Summary of minimum direct gap, ionisation energy and electron affinity across films with (11-20) faces

You'll find 19 films with (11-20) faces listed below together with their minimum direct gap, ionisation energy and electron affinity, each calculated with HSE06 using VASP 6.6.1. For the geometries, I used structures that had been relaxed with PBE beforehand.

| crystal | crystal structure | film | minimum direct gap (eV) | ionisation energy (eV) | electron affinity (eV) |
|---|---|---|---|---|---|
| TlSbTe2(11-20) | R-3m | 11.2 Å | 0.55 | 4.6 | 4.243 |
| In2BiSb(11-20) | R3m | 4.8 Å | 1.73 | 4.9 | 3.516 |
| In2SbAs(11-20) | R3m | 4.5 Å | 2.11 | 5.3 | 3.458 |
| GaInSbAs(11-20) | P3m1 | 6.6 Å | 1.62 | 5.4 | 4.115 |
| ScCuS2(11-20) | P3m1 | 5.6 Å | 2.18 | 5.6 | 3.602 |
| In2SbP(11-20) | P3m1 | 4.4 Å | 2.27 | 5.6 | 3.376 |
| GaIn2As2P(11-20) | P3m1 | 4.2 Å | 2.46 | 5.7 | 3.368 |
| Al2PN(11-20) | R3m | 6.9 Å | 2.21 | 5.8 | 3.591 |
| AlB2AsP2(11-20) | P3m1 | 7.0 Å | 1.58 | 5.9 | 4.378 |
| AlGa2SbP2(11-20) | P3m1 | 4.1 Å | 2.57 | 5.9 | 3.398 |
| Al5As2P3(11-20) | R3m | 7.9 Å | 2.22 | 6.1 | 4.063 |
| Al4GaP5(11-20) | R3m | 5.8 Å | 1.18 | 6.1 | 4.922 |
| LiGaSe2(11-20) | R3m | 16.2 Å | 1.60 | 6.1 | 4.522 |
| CuCl(11-20) | wurtzite | 7.7 Å | 3.12 | 6.3 | 3.183 |
| CdHgS2(11-20) | R3m | 4.2 Å | 2.52 | 6.4 | 3.856 |
| Mg2SeS(11-20) | P3m1 | 4.1 Å | 3.85 | 6.8 | 2.961 |
| KCaCO3F(11-20) | P-6m2 | 7.7 Å | 5.37 | 7.0 | 1.597 |
| Na3BrCl2(11-20) | P-6m2 | 8.0 Å | 5.43 | 7.5 | 2.060 |
| LuF3(11-20) | P-3m1 | 3.9 Å | 9.67 | 11.6 | 2.092 |

The ionisation energy is highest for LuF3(11-20), at 11.6 eV, and lowest for TlSbTe2(11-20), at 4.6 eV. In most cases a higher ionisation energy goes with a larger minimum direct gap, although there are exceptions. Al4GaP5(11-20) has a higher ionisation energy than In2SbP(11-20) (6.1 eV against 5.6 eV), but its minimum direct gap, 1.18 eV, is smaller than that of In2SbP(11-20), 2.27 eV. Averaged over the 6 crystals that contain antimony, the ionisation energy is 5.3 eV. For the others it is 6.7 eV.